**Results for silver-doped crystals: substitution energy and density of states near the Fermi level**

For 18 silver-doped crystals, I calculated the substitution energy and density of states near the Fermi level with PBEsol in VASP, and the results are in the table below.

```
crystal,crystal structure,defect,substitution energy (eV),DOS within 0.4 eV of the Fermi level (states/eV per atom)
PtIrSi2,P2_1/m,"Ag-doped, cell of 32 atoms",2.322,0.189
SrAuSi3,I4mm,"Ag-doped, cell of 25 atoms",0.902,0.270
CoNiSn4,P4/mmm,"Ag-doped, cell of 24 atoms",1.112,0.450
Fe2CoNi2,I4/mmm,"Ag-doped, cell of 25 atoms",1.032,1.112
Ir,fcc,"Ag-doped, cell of 27 atoms",1.713,0.990
Cd2SnSeS2,I4mm,"Ag-doped, cell of 30 atoms",0.471,0.176
W,bcc,"Ag-doped, cell of 32 atoms",2.412,0.484
Al5Ni2,P6_3/mmc,"Ag-doped, cell of 28 atoms",2.397,0.337
TiPtSi2,Pm,"Ag-doped, cell of 32 atoms",1.740,0.590
InPt5P,P4/mmm,"Ag-doped, cell of 28 atoms",1.635,0.310
PtRu,P4/mmm,"Ag-doped, −1.6% biaxial strain in the (001) plane, cell of 32 atoms",0.349,1.238
YIr2,cubic Laves,"Ag-doped, cell of 24 atoms",1.049,0.688
CaHg,CsCl type,"Ag-doped, cell of 32 atoms",0.702,0.595
NaZnSb,P4/nmm,"Ag-doped, cell of 24 atoms",0.005,0.161
AlCu,C2/m,"Ag-doped, cell of 30 atoms",0.579,0.195
Ni3Si,Cu3Au type,"Ag-doped, cell of 32 atoms",1.731,0.481
CoNi3Si8,Pm-3m,"Ag-doped, cell of 24 atoms",3.547,0.261
Al4CuPt,I422,"Ag-doped, cell of 24 atoms",2.349,0.360
```

Between the substitution energy and the density of states near the Fermi level there is no clear connection in these results. The 5 crystals that contain silicon have a mean substitution energy of 2.048 eV, and the others one of 1.216 eV. These are neutral defects. The energies assume the atoms are exchanged with the pure elements.